All values of minimum direct gap and mean nearest-neighbour distance in the table refer to 9 films that contain indium and were computed with the unnamed code at the PBEsol level.

\begin{tabular}{lrrrr}
\hline
crystal & crystal structure & film & minimum direct gap (eV) & mean nearest-neighbour distance (Å) \\
\hline
GaIn2As3(11-20) & P3m1 & 6.3 Å & 0.716 & 2.54 \\
AlGaInSb2P(110) & C222\_1 & 17.2 Å & 0.775 & 2.56 \\
GaIn3P4(010) & Cm & 6.1 Å & 0.775 & 2.44 \\
Ga3In2As5(100) & I-4m2 & 8.2 Å & 0.912 & 2.48 \\
ScAlIn2N4(010) & – & 8 Å, N at the surface & 1.202 & 1.97 \\
GaInP2(11-20) & P3m1 & 6.0 Å & 1.345 & 2.38 \\
GaInS2(100) & Pmn2\_1 & 3.8 Å & 1.361 & 2.39 \\
In3BiS6(010) & P2\_1/m & 7.7 Å & 1.361 & 2.48 \\
GaInO3(100) & C2/m & 6.4 Å & 2.013 & 1.91 \\
\hline
\end{tabular}

A smaller minimum direct gap is mostly found in crystals whose mean nearest-neighbour distance is larger. For In3BiS6(010) and ScAlIn2N4(010) the tendency does not hold. With 2.48 Å, the mean nearest-neighbour distance of In3BiS6(010) is larger than the 1.97 Å of ScAlIn2N4(010), yet its minimum direct gap, 1.361 eV, is larger than 1.202 eV. Of all entries, GaInO3(100) shows the largest minimum direct gap, 2.013 eV, and GaIn2As3(11-20) the smallest, 0.716 eV.